### Crystals of two elements: minimum optical phonon frequency, mean nearest-neighbour distance, maximum zone-centre phonon frequency without LO shift and density

The table lists the minimum optical phonon frequency, mean nearest-neighbour distance, maximum zone-centre phonon frequency without LO shift and density of 15 crystals of two elements, which we calculate with PET-OMAD-S+D3(BJ) in UPET.

| crystal | structure | min. optical phonon at Γ (cm⁻¹) | mean nearest-neighbour distance (Å) | max. phonon at Γ, no LO shift (cm⁻¹) | density (g/cm³) |
|---|---|---|---|---|---|
| Bi2S3 | R-3m | 45.6 | 2.75 | 273.27 | 7.090 |
| GaSb | wurtzite | 36.5 | 2.61 | 224.90 | 5.792 |
| MoSe2 | P6_3/mmc | 33.9 | 2.50 | 357.82 | 7.530 |
| NbP | I4_1md | 179.0 | 2.49 | 401.73 | 6.843 |
| WS2 | R3m | 290.2 | 2.39 | 431.35 | 8.342 |
| WS2 | P6_3/mmc | 34.0 | 2.39 | 439.48 | 8.305 |
| RuS2 | Pa-3 | 179.7 | 2.22 | 436.87 | 6.484 |
| NbN | I4_1md | 194.6 | 2.20 | 547.65 | 8.516 |
| SbO2 | C2/c | 79.1 | 2.00 | 754.18 | 6.864 |
| SiC | P6_3mc | 186.1 | 1.87 | 916.40 | 3.274 |
| SiO2 | P3_221 | 126.5 | 1.62 | 1118.81 | 2.693 |
| SiO2 | P6_222 | -70.4 | 1.61 | 1176.08 | 2.423 |
| BeF2 | Ibam | 100.4 | 1.57 | 1065.76 | 2.345 |
| BN | wurtzite | 447.3 | 1.55 | 1139.34 | 3.546 |
| HC2 | P2_1/c | 34.9 | 1.20 | 3096.06 | 1.518 |

The density does not follow the minimum optical phonon frequency in any clear way here. BN shows the highest minimum optical phonon frequency in the table (447.3 cm⁻¹), while SiO2 (P6_222) shows the lowest (-70.4 cm⁻¹). We report imaginary phonon frequencies as negative values in the table. Any such value means that the structure is not stable in this form.